The table below lists the mean nearest-neighbour distance, formation energy and maximum zone-centre phonon frequency without LO shift of 13 crystals that contain tin, all calculated with SevenNet-0 in SevenNet.

| crystal | structure | mean nearest-neighbour distance (Å) | formation energy (eV/atom) | max. phonon at Γ, no LO shift (cm⁻¹) |
|---|---|---|---|---|
| PrLuSn6 | P4/mmm | 3.3033 | -0.44 | 80.2 |
| Li6In5Sn | P3m1 | 2.9798 | -0.28 | 248.8 |
| Zn3Pt3Sn2 | Pm | 2.5956 | -0.44 | 217.1 |
| Si9Sn | I-4 | 2.3834 | 0.03 | 414.7 |
| CaZrSnPbO6 | F-43m | 2.2304 | -2.28 | 804.5 |
| Ti2Si3Sn2C3 | R3m | 2.1532 | 0.26 | 780.0 |
| NaLaSn2O6 | Imm2 | 2.1427 | -2.14 | 699.2 |
| ZnSnO2 | Pmmn | 2.1330 | -1.09 | 446.9 |
| SrLiLaSn3O9 | P3m1 | 2.1246 | -2.10 | 803.2 |
| Mn6AlSnC2 | P4/mmm | 2.0767 | -0.16 | 619.7 |
| LiSnO3 | P4mm | 2.0521 | -1.32 | 654.3 |
| ZrTiSn2O6 | P4mm | 2.0144 | -2.38 | 784.9 |
| Si5SnC6 | P3m1 | 1.9156 | -0.01 | 849.3 |

On the whole, the maximum zone-centre phonon frequency without LO shift and the mean nearest-neighbour distance move in opposite directions: where the maximum zone-centre phonon frequency without LO shift is higher, the mean nearest-neighbour distance is usually smaller. The tendency does not hold everywhere. Compared with Mn6AlSnC2, CaZrSnPbO6 has a higher maximum zone-centre phonon frequency without LO shift (804.5 cm⁻¹ against 619.7 cm⁻¹) but a larger mean nearest-neighbour distance (2.2304 Å against 2.0767 Å).

Of the crystals in the table, 6 contain oxygen. Their mean maximum zone-centre phonon frequency without LO shift is 698.8 cm⁻¹, against 458.5 cm⁻¹ for the others. Of all the crystals in the table, Si5SnC6 has the highest maximum zone-centre phonon frequency without LO shift, at 849.3 cm⁻¹, and PrLuSn6 has the lowest, at 80.2 cm⁻¹.